Here are 11 crystals of three elements. For each one we give the band gap, volume per atom and bulk modulus, calculated with GFN1-xTB in tblite.

| crystal | band gap (eV) | volume per atom (Å³) | bulk modulus (GPa) |
|---|---|---|---|
| Cu3AgCl4 (P-43m) | 1.7 | 22.262 | 55 |
| Si5Ge6Sn (Pm) | 0.3 | 23.789 | 74 |
| NaCdC12 (P6/mmm) | 0.0 | 12.500 | 109 |
| Si2GeC (P-4m2) | 0.0 | 16.307 | 125 |
| B3AsN2 (C2/m) | 0.0 | 9.546 | 130 |
| B3SbP4 (P-4m2) | 0.0 | 14.392 | 143 |
| TaSi3C4 (P3m1) | 0.0 | 11.927 | 179 |
| Si4PbC5 (Cm) | 1.8 | 12.200 | 183 |
| Si3SnC4 (Amm2) | 1.6 | 11.681 | 194 |
| SiGe2C5 (I-42m) | 2.1 | 10.064 | 230 |
| InB3N4 (P-43m) | 3.8 | 8.201 | 249 |

The bulk modulus and the volume per atom mostly move in opposite directions here. Where the bulk modulus is higher, the volume per atom is usually smaller. Take Si4PbC5 and B3AsN2. The bulk modulus of Si4PbC5 is higher, 183 GPa against 130 GPa. But its volume per atom is larger, 12.200 Å³ against 9.546 Å³. The highest bulk modulus belongs to InB3N4 (249 GPa). The lowest bulk modulus belongs to Cu3AgCl4 (55 GPa).